Crystals that contain oxygen, minimum optical phonon frequency, maximum zone-centre phonon frequency without LO shift and mean nearest-neighbour distance

The table lists minimum optical phonon frequency, maximum zone-centre phonon frequency without LO shift and mean nearest-neighbour distance for 8 crystals that contain oxygen, all calculated with PET-MAD-S 1.6 in UPET 0.3.1.

| crystal | min. optical phonon at Γ (cm⁻¹) | max. phonon at Γ, no LO shift (cm⁻¹) | mean nearest-neighbour distance (Å) |
|---|---|---|---|
| HfTiPb2O6 (Pmm2) | −46 | 714.0 | 2.04 |
| SiGe2SnO8 (P2/m) | 150 | 872.4 | 1.86 |
| SiGeO4 (I4_1md) | 201 | 897.1 | 1.78 |
| Sr3Mo2O9 (R-3c) | −95 | 855.8 | 2.04 |
| Na2VNO6 (R32) | −228 | 1331.1 | 1.62 |
| SrHfO3 (cubic perovskite) | −26 | 588.5 | 2.23 |
| GaInAg2O4 (P-3m1) | 26 | 656.6 | 2.08 |
| W3MoO12 (I4mm) | −168 | 1025.9 | 1.81 |

SrHfO3 has the largest mean nearest-neighbour distance, at 2.23 Å. Na2VNO6 has the smallest, at 1.62 Å. The maximum zone-centre phonon frequency without LO shift broadly runs against the mean nearest-neighbour distance: a larger mean nearest-neighbour distance usually comes with a lower maximum zone-centre phonon frequency without LO shift. Against the trend, W3MoO12 has a maximum zone-centre phonon frequency without LO shift of 1025.9 cm⁻¹, higher than the 897.1 cm⁻¹ of SiGeO4, even though its mean nearest-neighbour distance of 1.81 Å is larger than the 1.78 Å of SiGeO4.

Where the table shows a negative frequency, read it as imaginary. It indicates that the structure is unstable in this form.